The table below lists elastic constant C44, elastic constant C12 and Young's modulus for 9 crystals that contain zinc, all calculated with PET-OMat-S in UPET 0.3.1.

<table>
<tr><th>crystal</th><th>structure</th><th>C44 (GPa)</th><th>C12 (GPa)</th><th>Young's modulus (GPa)</th></tr>
<tr><td>MnZnBe4</td><td>F-43m</td><td>100.75</td><td>87</td><td>214.3</td></tr>
<tr><td>Zn2AlPt3</td><td>P4/mmm</td><td>66.84</td><td>92</td><td>167.2</td></tr>
<tr><td>ZnBe6Ni</td><td>R-3m</td><td>61.52</td><td>74</td><td>153.4</td></tr>
<tr><td>Zn4Ni</td><td>Im-3m</td><td>44.86</td><td>51</td><td>91.8</td></tr>
<tr><td>LiZnAsO4</td><td>I-4</td><td>36.04</td><td>36</td><td>60.1</td></tr>
<tr><td>ZnTe</td><td>wurtzite</td><td>17.46</td><td>31</td><td>53.6</td></tr>
<tr><td>ZnTe</td><td>R3m</td><td>17.11</td><td>31</td><td>52.2</td></tr>
<tr><td>Mg6Zn2PN</td><td>P4/mmm</td><td>16.61</td><td>24</td><td>63.9</td></tr>
<tr><td>La2ZnPd</td><td>P4/mmm</td><td>7.35</td><td>46</td><td>31.6</td></tr>
</table>

- Zn2AlPt3 comes out on top for elastic constant C12 with 92 GPa, while Mg6Zn2PN sits at the bottom with 24 GPa.
- Sorting by elastic constant C44 mostly sorts by elastic constant C12 as well: crystals with a higher elastic constant C44 generally show a higher elastic constant C12.
- The trend breaks for ZnTe (wurtzite) and La2ZnPd. With 17.46 GPa against 7.35 GPa, the elastic constant C44 of ZnTe (wurtzite) is higher, while its elastic constant C12 of 31 GPa is lower than the 46 GPa of La2ZnPd.